This table summarizes calculated values of defect formation energy and maximum shift of a host atom for 17 point defects in crystals that contain zinc. Each value comes from PET-OMat-S, as implemented in UPET.

| crystal | crystal structure | defect | defect formation energy (eV) | max. shift of a host atom (Å) |
|---|---|---|---|---|
| Zn2BeHgTe4 | Pm | Te interstitial, cell of 33 atoms | 1.3 | 1.49 |
| ZnCd3Te2S2 | Cmm2 | Cd-on-Te antisite, cell of 32 atoms | 2.0 | 0.98 |
| MgZn2S3 | R3m | S vacancy (site 1 of 6), cell of 35 atoms | 3.7 | 0.72 |
| ZnCd3Se4 | P-43m | H interstitial, cell of 33 atoms | 1.2 | 0.68 |
| CdZnS2 | P-4m2 | Cd-on-S antisite, cell of 32 atoms | 3.9 | 0.59 |
| Zn3Cd4SeS6 | R3m | S vacancy (site 6 of 6), cell of 41 atoms | 2.5 | 0.48 |
| Li2ZnCdP2 | R3m | P vacancy (next to 1 Cd, 4 Li and 3 Zn), cell of 23 atoms | 2.5 | 0.37 |
| Mg2Zn3O5 | R3m | Zn vacancy (site 1 of 3), cell of 29 atoms | 5.4 | 0.26 |
| ZnRuB4 | Pmm2 | Ru vacancy, cell of 23 atoms | 2.9 | 0.25 |
| ZnAlInO4 | R3m | In-on-Al antisite, cell of 49 atoms | 3.8 | 0.24 |
| ZnCd3Se3S | R3m | Zn vacancy, cell of 31 atoms | 3.4 | 0.23 |
| Zn3Te2Se | P3m1 | Zn vacancy (site 4 of 6), cell of 35 atoms | 1.9 | 0.22 |
| MgZn3Se2S2 | Amm2 | Se-on-Mg antisite, cell of 32 atoms | 4.3 | 0.21 |
| Zn3Cd3SeS5 | P3m1 | Cd vacancy (site 2 of 3), cell of 35 atoms | 3.4 | 0.16 |
| Ba3Zn2Au2P4 | P-3m1 | P-on-Au antisite, cell of 33 atoms | 0.9 | 0.08 |
| Ti6ZnSn | P-6m2 | Ti vacancy (site 2 of 2), cell of 23 atoms | 1.7 | 0.08 |
| Mg4ZnS5 | C2/m | S vacancy (next to 6 Mg), cell of 29 atoms | 4.3 | 0.05 |

Among these crystals, the Te interstitial in Zn2BeHgTe4 has the largest maximum shift of a host atom, at 1.49 Å, while the S vacancy in Mg4ZnS5 has the smallest, at 0.05 Å. There is no evident connection here between the defect formation energy and the maximum shift of a host atom. The mean maximum shift of a host atom is 0.90 Å among the 3 crystals that contain tellurium and 0.31 Å among the remaining ones. The defect energies are for neutral defects, with atoms exchanged with the pure elements.